# Crystals that contain hafnium: density and density of states near the Fermi level

Each row gives one of 9 crystals that contain hafnium. The columns hold the density and density of states near the Fermi level, as calculated with AM05 in SIESTA 5.4.2.

| crystal | structure | density (g/cm³) | DOS within 0.2 eV of the Fermi level (states/eV per atom) |
|---|---|---|---|
| HfWS5 | I4mm | 3.67 | 0.468 |
| HfWSe5 | I4mm | 4.56 | 0.549 |
| HfSi4Ge4C | R3m | 5.17 | 0.510 |
| HfSi2 | fluorite | 6.63 | 0.739 |
| ZrHfSiC | P4/mmm | 8.22 | 0.184 |
| ZrHfTi2N4 | P2/m | 8.33 | 0.381 |
| HfCuPbO4 | I4mm | 9.38 | 0.119 |
| HfNbC2 | I4_1/amd | 10.59 | 0.267 |
| HfTa3C4 | Pm-3m | 14.30 | 0.273 |

The density of states near the Fermi level tends to fall as the density rises. Some crystals do not follow this. Compare HfSi2 with HfWS5. The density of HfSi2 is higher, at 6.63 g/cm³ versus 3.67 g/cm³. Its density of states near the Fermi level, at 0.739 states/eV per atom versus 0.468 states/eV per atom, is higher all the same.

One more exception comes from HfTa3C4 and ZrHfSiC. Although the density of HfTa3C4 is higher at 14.30 g/cm³, compared with 8.22 g/cm³ for ZrHfSiC, the density of states near the Fermi level of HfTa3C4 is higher at 0.273 states/eV per atom, compared with 0.184 states/eV per atom for ZrHfSiC. Averaged over the 4 crystals that contain carbon, the density is 9.57 g/cm³. Averaged over all others, it is 6.51 g/cm³.